# Calculated volume per atom and density of crystals of space group P4/mmm

The table below lists the volume per atom and density of 10 crystals of space group P4/mmm, calculated with PBE in the unnamed code. Unlike the other columns, the mean atomic mass is simply worked out from the formula.

| crystal | mean atomic mass (u) | volume per atom (Å³) | density (g/cm³) |
|---|---|---|---|
| TaN | 97 | 13.57 | 11.9 |
| TaWSi4 | 80 | 14.19 | 9.3 |
| AlGa2As3 | 65 | 32.28 | 3.4 |
| CoSiGe3 | 61 | 17.44 | 5.8 |
| Ga2SeS2 | 57 | 27.36 | 3.4 |
| K3TeH | 49 | 46.35 | 1.8 |
| Al2Cu | 39 | 16.34 | 4.0 |
| Cr2AlC | 36 | 12.91 | 4.6 |
| CaLi2Sc2 | 29 | 25.32 | 1.9 |
| OsH6 | 28 | 5.39 | 8.6 |

As a rule, the volume per atom tends to be smaller where the density is higher. Compare TaN and OsH6: TaN has a higher density, 11.9 g/cm³ against 8.6 g/cm³, and still its volume per atom of 13.57 Å³ is larger than the 5.39 Å³ of OsH6. TaN ends up denser than OsH6 despite its larger volume per atom. Its atoms weigh 97 u on average, against 28 u for OsH6, and because density is mean atomic mass over volume per atom, that difference in mass decides the comparison. Of all entries, TaN has the highest density (11.9 g/cm³), while K3TeH has the lowest (1.8 g/cm³).